**Computed surface energy, minimum direct gap and mean nearest-neighbour distance of films with (110) faces**

The table lists the surface energy, minimum direct gap and mean nearest-neighbour distance of 12 films with (110) faces. I calculated all values with r2SCAN in VASP 6.6.1.

```
crystal          crystal structure    film  surface energy (J/m²)  minimum direct gap (eV)  mean nearest-neighbour distance (Å)
MgPb2Te2Se(110)               I4mm  12.6 Å                  0.169                    1.621                                 2.86
AgGaS2(110)                  I-42d   4.1 Å                  0.394                    3.096                                 2.27
Na2Se(110)            antifluorite  19.3 Å                  0.402                    2.628                                 2.90
InSb(110)              zinc blende   6.9 Å                  0.472                    1.056                                 2.84
ZnS(110)               zinc blende   9.5 Å                  0.552                    2.937                                 2.29
GaSb(110)              zinc blende   8.6 Å                  0.559                    1.251                                 2.64
AlSb(110)              zinc blende  13.2 Å                  0.654                    1.551                                 2.66
LiF(110)                 rock salt   4.3 Å                  1.019                    6.595                                 1.94
ZnO(110)               zinc blende   8.1 Å                  1.163                    1.607                                 1.92
ThSiO4(110)               I4_1/amd   5.0 Å                  1.246                    4.380                                 1.75
Ge2N2O(110)                 Cmc2_1   4.9 Å                  1.471                    2.602                                 1.75
InN(110)               zinc blende   7.1 Å                  1.512                    0.807                                 2.11
```

Crystals with a larger mean nearest-neighbour distance mostly have a lower surface energy. Against this trend, AlSb(110) has a surface energy of 0.654 J/m², which is higher than the 0.394 J/m² of AgGaS2(110), although its mean nearest-neighbour distance of 2.66 Å is larger than the 2.27 Å of AgGaS2(110). The same kind of exception appears when I compare InN(110) with ZnO(110). The mean nearest-neighbour distance of InN(110) is 2.11 Å and that of ZnO(110) is 1.92 Å, so InN(110) has the larger mean nearest-neighbour distance. Even so, the surface energy of InN(110) (1.512 J/m²) is higher than that of ZnO(110) (1.163 J/m²). The mean surface energy is 1.293 J/m² for the 3 crystals that contain oxygen and 0.637 J/m² for all other crystals in the table.